Calculations with PBEsol in VASP yield the electron affinity and ionisation energy for 13 films with (11-20) faces. These values make up the table. Before these calculations, the structures were relaxed with r2SCAN.

\begin{tabular}{lrrrr}
\hline
crystal & crystal structure & film & electron affinity (eV) & ionisation energy (eV) \\
\hline
AlGa2In2Sb5(11-20) & R3m & 9.0 Å & 3.958 & 4.660 \\
Rb2PtC2(11-20) & P-3m1 & 8.2 Å & 1.894 & 2.416 \\
Si5Sn(11-20) & P3m1 & 8.0 Å, H-capped & 3.568 & 4.655 \\
CdSiSbN(11-20) & P3m1 & 5.9 Å & 4.117 & 4.915 \\
LiTaO3(11-20) & R3c & 10.4 Å & 3.328 & 6.840 \\
MgS2(11-20) & R-3m & 21.9 Å & 4.118 & 5.095 \\
Cd3Hg2Se2S3(11-20) & R3m & 8.6 Å & 4.579 & 5.678 \\
Y2ScAlO6(11-20) & P-6m2 & 7.1 Å & 1.910 & 5.119 \\
CsGeCl3(11-20) & R3m & 3.9 Å & 2.296 & 5.700 \\
Si2GeSn(11-20) & P3m1 & 6.2 Å, H-capped & 3.313 & 5.036 \\
MgCdSe2(11-20) & R3m & 4.3 Å & 3.664 & 6.126 \\
BaCd2P2(11-20) & P-3m1 & 8.9 Å & 3.155 & 3.875 \\
Ge2SnTe2Se(11-20) & P3m1 & 6.3 Å & 4.312 & 4.996 \\
\hline
\end{tabular}

The electron affinity does not follow the ionisation energy in any evident way. Y2ScAlO6(11-20) and Si2GeSn(11-20) match closely in ionisation energy, at 5.119 eV and 5.036 eV respectively. Their electron affinities, 1.910 eV and 3.313 eV, do not.